Calculations with HSE03 in VASP give the band gaps for the 12 crystals that contain titanium in the table below. Before these calculations, the structures were relaxed with a different method, PBEsol. We include the mean atomic mass for reference. It comes from the chemical formula, not from the calculations.

```json
[
  {"crystal": "TiO2", "structure": "P4_2/mnm", "band gap (eV)": 3.098, "mean atomic mass (u)": 26.6},
  {"crystal": "ZrTiO4", "structure": "Cmmm", "band gap (eV)": 3.345, "mean atomic mass (u)": 33.8},
  {"crystal": "ZrTiO4", "structure": "P2_1", "band gap (eV)": 3.861, "mean atomic mass (u)": 33.8},
  {"crystal": "Ti3AlN", "structure": "Pm-3m", "band gap (eV)": 0.000, "mean atomic mass (u)": 36.9},
  {"crystal": "TiSnO4", "structure": "P-3m1", "band gap (eV)": 3.862, "mean atomic mass (u)": 38.4},
  {"crystal": "KTi2BiO6", "structure": "P4/mmm", "band gap (eV)": 3.074, "mean atomic mass (u)": 44.0},
  {"crystal": "TiNiSi", "structure": "half-Heusler", "band gap (eV)": 0.871, "mean atomic mass (u)": 44.9},
  {"crystal": "HfTiO4", "structure": "P2_1", "band gap (eV)": 3.798, "mean atomic mass (u)": 48.4},
  {"crystal": "Sr2HfTiO6", "structure": "P4/mmm", "band gap (eV)": 3.672, "mean atomic mass (u)": 49.8},
  {"crystal": "Ba2TiSnO6", "structure": "Pmm2", "band gap (eV)": 3.308, "mean atomic mass (u)": 53.7},
  {"crystal": "PbTiO3", "structure": "Amm2", "band gap (eV)": 2.807, "mean atomic mass (u)": 60.6},
  {"crystal": "ZrTi2Pb3O9", "structure": "Pmm2", "band gap (eV)": 3.114, "mean atomic mass (u)": 63.5}
]
```

The band gap is largest for TiSnO4, at 3.862 eV, and smallest for Ti3AlN, at 0.000 eV. The band gap and the mean atomic mass do not appear to be related in any clear way here.

Keep in mind that such calculations cannot show whether every one of these crystals can be made, and some are known only on paper.